Below are the Fermi velocity and volume per atom of 10 crystals of two elements. All values were calculated with LDA using GPAW 26.7.0.

| crystal | mean Fermi velocity (×10⁵ m/s) | volume per atom (Å³) |
|---|---|---|
| MgAl (R-3m) | 11.7 | 18.5 |
| MgAu (P4/nmm) | 9.6 | 17.5 |
| TaO (rock salt) | 8.3 | 10.6 |
| AlW (Cmmm) | 7.4 | 14.8 |
| WMo (R-3m) | 6.9 | 15.6 |
| SrAl2 (P6/mmm) | 6.2 | 24.9 |
| MoSi2 (fluorite) | 4.6 | 16.0 |
| FeRu (CsCl type) | 4.3 | 12.0 |
| Mo2N (R-3m) | 4.2 | 11.5 |
| YHg (CsCl type) | 3.5 | 23.9 |

Put side by side, the Fermi velocity and volume per atom values show no clear pattern.